Maximum gap near the Fermi level, distance to the site's neighbours and change in volume per atom of selenium-doped crystals

Listed are 8 selenium-doped crystals. For each, maximum gap near the Fermi level, distance to the site's neighbours and change in volume per atom were calculated with r2SCAN, using the unnamed plane-wave code.

| crystal | crystal structure | defect | max. gap near the Fermi level (eV) | mean distance to neighbours (Å) | change in volume (%) |
|---|---|---|---|---|---|
| TaGaO4 | P2/c | Se-doped, cell of 24 atoms | 2.287 | 2.3930 | 6.471 |
| SrBi2O6 | P-31m | Se-doped, cell of 27 atoms | 0.776 | 2.6344 | 4.521 |
| Ga4GeO8 | C2/m | Se-doped, cell of 39 atoms | 2.544 | 2.3941 | 2.059 |
| CuScO2 | P6_3/mmc | Se-doped, cell of 32 atoms | 2.025 | 2.2594 | 1.983 |
| MgCu2SiS4 | Pmn2_1 | Se-doped, cell of 32 atoms | 2.124 | 2.4091 | 1.011 |
| Ge | P4_32_12 | Se-doped, cell of 48 atoms | 0.495 | 2.6305 | 0.899 |
| RbLaS2 | R-3m | Se-doped, cell of 28 atoms | 2.957 | 3.0294 | 0.808 |
| Al2GaAs2P | Cm | Se-doped, cell of 36 atoms | 1.753 | 2.5392 | 0.496 |

In this table, maximum gap near the Fermi level does not follow distance to the site's neighbours in any clear way. Among the crystals listed, maximum gap near the Fermi level is largest for Se-doped RbLaS2 and smallest for Se-doped Ge, with 2.957 eV and 0.495 eV respectively.